**Table of longitudinal speed of sound, volume per atom and band gap, crystals of four elements**

For 11 crystals of four elements, longitudinal speed of sound, volume per atom and band gap were computed. The method was r2SCAN+rVV10, and the program was the unnamed code. The table shows the results.

```json
[
  {"crystal": "SrHfAl2O6 (P4/mmm)", "longitudinal speed of sound (km/s)": 7.769, "volume per atom (Å³)": 9.886, "band gap (eV)": 2.60},
  {"crystal": "YSc2AlO6 (R3)", "longitudinal speed of sound (km/s)": 8.314, "volume per atom (Å³)": 11.419, "band gap (eV)": 4.96},
  {"crystal": "Al2Ga3InN6 (P31m)", "longitudinal speed of sound (km/s)": 7.804, "volume per atom (Å³)": 11.561, "band gap (eV)": 2.57},
  {"crystal": "YGaInN3 (P3m1)", "longitudinal speed of sound (km/s)": 6.325, "volume per atom (Å³)": 12.113, "band gap (eV)": 1.68},
  {"crystal": "Ba2TaAlO6 (Fm-3m)", "longitudinal speed of sound (km/s)": 6.568, "volume per atom (Å³)": 12.563, "band gap (eV)": 4.14},
  {"crystal": "HfGeSn2O8 (Pm)", "longitudinal speed of sound (km/s)": 6.080, "volume per atom (Å³)": 12.868, "band gap (eV)": 2.36},
  {"crystal": "TiSnPb2O6 (P4mm)", "longitudinal speed of sound (km/s)": 5.082, "volume per atom (Å³)": 13.084, "band gap (eV)": 2.79},
  {"crystal": "HfTiPb2O6 (P4mm)", "longitudinal speed of sound (km/s)": 4.793, "volume per atom (Å³)": 13.374, "band gap (eV)": 2.85},
  {"crystal": "Y4Ni3PtSb4 (P-43m)", "longitudinal speed of sound (km/s)": 4.854, "volume per atom (Å³)": 21.613, "band gap (eV)": 0.15},
  {"crystal": "Cs4AgAu3O4 (Fmm2)", "longitudinal speed of sound (km/s)": 2.511, "volume per atom (Å³)": 26.076, "band gap (eV)": 1.60},
  {"crystal": "Cs4Ag3AuO4 (Fmm2)", "longitudinal speed of sound (km/s)": 2.630, "volume per atom (Å³)": 26.163, "band gap (eV)": 1.72}
]
```

The longitudinal speed of sound is highest for YSc2AlO6 (8.314 km/s) and lowest for Cs4AgAu3O4 (2.511 km/s). Sorted by longitudinal speed of sound, the crystals show a mostly falling volume per atom. A crystal with a higher longitudinal speed of sound usually has a smaller volume per atom. YSc2AlO6 does not follow this. Its longitudinal speed of sound is higher than that of SrHfAl2O6, 8.314 km/s against 7.769 km/s. Yet its volume per atom is larger: 11.419 Å³ against 9.886 Å³. The longitudinal speed of sound is almost equal for HfTiPb2O6 (4.793 km/s) and Y4Ni3PtSb4 (4.854 km/s). The volume per atom is not: 13.374 Å³ for HfTiPb2O6, 21.613 Å³ for Y4Ni3PtSb4.